Calculated surface energy, electron affinity, mean nearest-neighbour distance and ionisation energy of films with (100) faces

For 14 films with (100) faces, the table shows surface energy, electron affinity, mean nearest-neighbour distance and ionisation energy. These are results of PBEsol calculations run in GPAW 26.7.0.

| crystal | crystal structure | film | surface energy (J/m²) | electron affinity (eV) | mean nearest-neighbour distance (Å) | ionisation energy (eV) |
|---|---|---|---|---|---|---|
| GeO2(100) | rutile | 11.1 Å | 1.105 | 6.3 | 1.87 | 8.3 |
| SrCa2F6(100) | I4/mmm | 3.9 Å | 0.525 | 1.2 | 2.26 | 7.2 |
| SiO2(100) | C222_1 | 13.0 Å | 1.695 | 4.8 | 1.61 | 7.0 |
| SnO2(100) | I4/m | 5.3 Å | 0.958 | 6.7 | 2.03 | 6.9 |
| LiGaS2(100) | Pmn2_1 | 5.7 Å | 0.446 | 3.9 | 2.24 | 6.1 |
| CsTlP2S6(100) | Imm2 | 7.1 Å | 0.087 | 3.9 | 2.28 | 5.6 |
| BaHfTe3(100) | Pnma | 12.0 Å | 0.448 | 4.5 | 2.91 | 5.1 |
| Si3Ge2C(100) | Imm2 | 3.6 Å | 0.932 | 4.3 | 1.99 | 5.0 |
| Al4GaAs5(100) | I-4 | 18.0 Å | 1.282 | 4.4 | 2.47 | 5.0 |
| KAg2SbTe4(100) | I-42m | 11.0 Å | 0.166 | 4.3 | 2.81 | 4.7 |
| In3SbP2(100) | I-4m2 | 6.5 Å | 0.598 | 4.7 | 2.59 | 4.7 |
| LaSbTe(100) | P4/nmm | 8.7 Å | 0.799 | 4.2 | 3.04 | 4.4 |
| SrCdSbF(100) | P4/nmm | 8.9 Å | 0.573 | 2.5 | 2.59 | 3.1 |
| Sr2Li2TeC(100) | Pmn2_1 | 4.1 Å | 0.446 | 2.2 | 2.41 | 2.2 |

LaSbTe(100) has the largest mean nearest-neighbour distance in the table, at 3.04 Å, and SiO2(100) the smallest, at 1.61 Å. As a rule, though with exceptions, a crystal with a higher ionisation energy here has a smaller mean nearest-neighbour distance. BaHfTe3(100) and Sr2Li2TeC(100) are an exception. The ionisation energy of BaHfTe3(100), 5.1 eV, exceeds that of Sr2Li2TeC(100), 2.2 eV, yet the mean nearest-neighbour distance of BaHfTe3(100) is larger: 2.91 Å against 2.41 Å. The ionisation energy hardly differs between BaHfTe3(100) and Si3Ge2C(100), 5.1 eV and 5.0 eV. Their mean nearest-neighbour distance does: 2.91 Å and 1.99 Å.